## Distance to the site's neighbours and change in volume per atom of point defects in crystals that contain silicon

Below are 9 point defects in crystals that contain silicon with their distance to the site's neighbours and change in volume per atom, calculated with SevenNet-l3i5 using SevenNet.

| crystal | crystal structure | defect | mean distance to neighbours (Å) | change in volume (%) |
|---|---|---|---|---|
| Si3Ge | Cmcm | 4.17% P | 2.429 | 0.0 |
| Si7Ge9 | P3m1 | As-doped, cell of 48 atoms | 2.523 | 0.4 |
| Si3N4 | Fd-3m | 3.12% C | 1.854 | 0.5 |
| SrAl2Si2 | P-3m1 | Ga-doped, cell of 30 atoms | 2.594 | 0.7 |
| PtSi | Pnma | 25% Al | 2.654 | 0.8 |
| Si2CO6 | C2 | 25% B | 1.463 | 1.1 |
| NiPdSi | P-62m | Pt-doped, cell of 27 atoms | 2.425 | 1.8 |
| SiO2 | R32 | Bi-doped, cell of 27 atoms | 2.162 | 3.9 |
| TiPdPt2Si4 | Pm | 25% Sb | 2.807 | 8.1 |

In this set, the distance to the site's neighbours and the change in volume per atom seem to vary independently of each other.